**Change in volume per atom, distance to the site's neighbours and substitution energy of point defects in crystals that contain platinum**

The table listed the change in volume per atom, distance to the site's neighbours and substitution energy of 8 point defects in crystals that contain platinum, calculated with SevenNet-l3i5 in SevenNet 0.13.0.

```
crystal   crystal structure                                                                defect  change in volume (%)  mean distance to neighbours (Å)  substitution energy (eV)
Ni3PtSi4                 Pm                                            Co-doped, cell of 32 atoms                  −0.2                           2.4871                    −0.128
PtIrO4                 Cmmm                                             N-doped, cell of 24 atoms                   0.1                           2.0061                     2.519
Pt2Rh             CdI2 type  Au-doped, +1.5% biaxial strain in the (0001) plane, cell of 27 atoms                   0.2                           2.8197                     0.276
PtIr7                  C2/m                                            Au-doped, cell of 32 atoms                   0.4                           2.7924                     0.918
Li2PtSb               F-43m                                            Bi-doped, cell of 32 atoms                   0.9                           2.8531                     0.544
PtSi                   Pnma                                            As-doped, cell of 32 atoms                   1.1                           2.7210                     0.684
NbPt2Si3             Pmc2_1                                            Hf-doped, cell of 24 atoms                   1.2                           2.8106                    −0.373
NaPt2           cubic Laves                                            Sr-doped, cell of 24 atoms                   1.5                           3.2350                    −1.982
```

Sr-doped NaPt2 showed the largest distance to the site's neighbours in the table (3.2350 Å), while the smallest distance to the site's neighbours, 2.0061 Å, was found for N-doped PtIrO4. A larger distance to the site's neighbours mostly went together with a larger change in volume per atom. The tendency did not hold for Au-doped Pt2Rh and As-doped PtSi. With a larger distance to the site's neighbours (2.8197 Å against 2.7210 Å), Au-doped Pt2Rh nevertheless had the smaller change in volume per atom of the two (0.2 % against 1.1 %). Au-doped Pt2Rh and Bi-doped Li2PtSb had nearly the same distance to the site's neighbours, 2.8197 Å and 2.8531 Å, but clearly different values of change in volume per atom, 0.2 % and 0.9 %.